## The band gaps of crystals of space group P-43m

The following table holds results for 18 crystals of space group P-43m, namely their band gaps. These were computed with HSE06 in VASP. Before these calculations, the structures had been relaxed with a different method, PBE. The mean atomic mass in the table is not a result of the calculations. It follows directly from the chemical formula.

| crystal | band gap (eV) | mean atomic mass (u) |
|---|---|---|
| SiGeAs8C4 | 0.0 | 53 |
| Mg3ZnS4 | 4.0 | 33 |
| LiAg3Cl4 | 3.4 | 59 |
| SiGeP8C4 | 0.0 | 28 |
| Cd4Te3Se | 1.3 | 114 |
| Al3GaSb4 | 1.1 | 80 |
| Si7Ge | 1.0 | 34 |
| NaLi3TiSe4 | 3.2 | 45 |
| Si3Ge4Sn | 0.7 | 62 |
| Si5C3 | 0.0 | 22 |
| In4AsN3 | 0.0 | 72 |
| CdHg3Se4 | 0.2 | 129 |
| NaTiCu3Se4 | 2.4 | 64 |
| Al4As3P | 2.1 | 45 |
| ZnCd3O4 | 1.2 | 58 |
| HfSn3C4 | 2.8 | 73 |
| Hf3SiO8 | 5.9 | 58 |
| Zn3CdSe4 | 2.0 | 78 |

Taken together, the 4 crystals in the table that contain germanium have a mean band gap of 0.4 eV. For the other crystals, the mean is 2.1 eV. In this table, the band gap and the mean atomic mass show no clear relation to each other.